Formation energy, mean nearest-neighbour distance and lattice parameter c for a set of crystals of the NiAs type

The table lists the formation energy, mean nearest-neighbour distance and lattice parameter c of 10 crystals of the NiAs type. All values were calculated with PBE in VASP.

| crystal | formation energy (eV/atom) | mean nearest-neighbour distance (Å) | c (Å) |
|---|---|---|---|
| FeS | -0.25 | 2.31 | 5.095 |
| MgSe | -1.23 | 2.76 | 6.445 |
| NaCl | -1.77 | 2.87 | 7.075 |
| HfGe | -0.49 | 2.76 | 6.657 |
| ZrTe | -0.85 | 2.94 | 7.934 |
| ZnS | -0.47 | 2.56 | 5.914 |
| GaN | 0.14 | 2.16 | 5.101 |
| ZrGe | -0.58 | 2.79 | 6.841 |
| NiAs | -0.29 | 2.46 | 5.050 |
| TaCu | 0.61 | 2.47 | 4.687 |

The formation energy ranges from -1.77 eV/atom for NaCl to 0.61 eV/atom for TaCu. As a tendency, the formation energy is lower in crystals whose lattice parameter c is larger. This does not hold for every pair. The tendency fails for GaN and NiAs. Of the two, GaN has the larger lattice parameter c, with 5.101 Å against 5.050 Å. But the formation energy of GaN is higher: 0.14 eV/atom against -0.29 eV/atom.